# Computed maximum atomic spin moment and maximum gap near the Fermi level, point defects in crystals that contain aluminium

The data set covers 9 point defects in crystals that contain aluminium. Their maximum atomic spin moment and maximum gap near the Fermi level are computed values, from mBJ calculations run in VASP. The calculations use structures previously relaxed with a different method, PBE.

```
crystal    crystal structure                                      defect  max. spin moment of an atom (μB)  max. gap near the Fermi level (eV)
AlTlF4                I4/mcm                  Zn-doped, cell of 24 atoms                              0.13                               4.589
AlGaO3                   R32                  Zn-doped, cell of 40 atoms                              0.13                               5.060
GaAlN2                  P3m1           Ga interstitial, cell of 37 atoms                              0.17                               2.201
Al4P3N                 P-43m                  Ge-doped, cell of 32 atoms                              0.30                               0.400
Al4GaAsP4                 Cm  Al vacancy (site 4 of 4), cell of 29 atoms                              0.33                               1.356
ScAlN2                  R-3m                Al vacancy, cell of 27 atoms                              0.37                               1.328
Al4GeO8                 C2/m                                      25% Zn                              0.73                               3.413
AlF3                    R-3c            F interstitial, cell of 33 atoms                              0.88                               8.376
Al2O3                   R-3c                   W-doped, cell of 40 atoms                              2.72                               3.868
```

The F interstitial in AlF3 has the largest maximum gap near the Fermi level of all entries, at 8.376 eV. At the other end is Ge-doped Al4P3N, with 0.400 eV. Sorting by maximum atomic spin moment does not bring the values of maximum gap near the Fermi level into any recognisable order. Of the crystals in the table, 3 contain nitrogen. Their mean maximum gap near the Fermi level is 1.310 eV, whereas the others average 4.444 eV.